Using VASP at the mBJ level, we obtained the band gaps of 13 crystals that contain nitrogen, as listed below. Each structure had been relaxed with PBEsol before the present calculations. Only the mean atomic mass is derived from the formula, not from the calculations.

```
crystal     structure  mean atomic mass (u)  band gap (eV)
Cu4HN           P-43m                  44.9          0.157
In3As2N          Imm2                  84.7          0.000
Na2TaNO6          R32                  33.7          4.054
AlGaIn2N4          Pm                  47.8          1.970
Ga2AsN          P-4m2                  57.1          0.000
ScAlInN3         P3m1                  38.1          2.630
HfSi4GeN8          Pm                  34.0          3.922
Sc2InN3          Immm                  41.1          2.050
AlBN2              Cm                  16.5          3.858
Sc2GaIn3N6         Cm                  49.0          2.430
Sc5AlN6          P2/m                  28.0          1.127
AlGaBN3          P3m1                  24.9          4.185
SiGeSnN4       P2_1/m                  39.4          2.861
```

There is a clear tendency for the mean atomic mass to be lower in crystals whose band gap is larger. One departure from this trend involves SiGeSnN4 and Sc5AlN6: although the band gap of SiGeSnN4 is larger (2.861 eV versus 1.127 eV), its mean atomic mass, 39.4 u, is higher than that of Sc5AlN6, 28.0 u.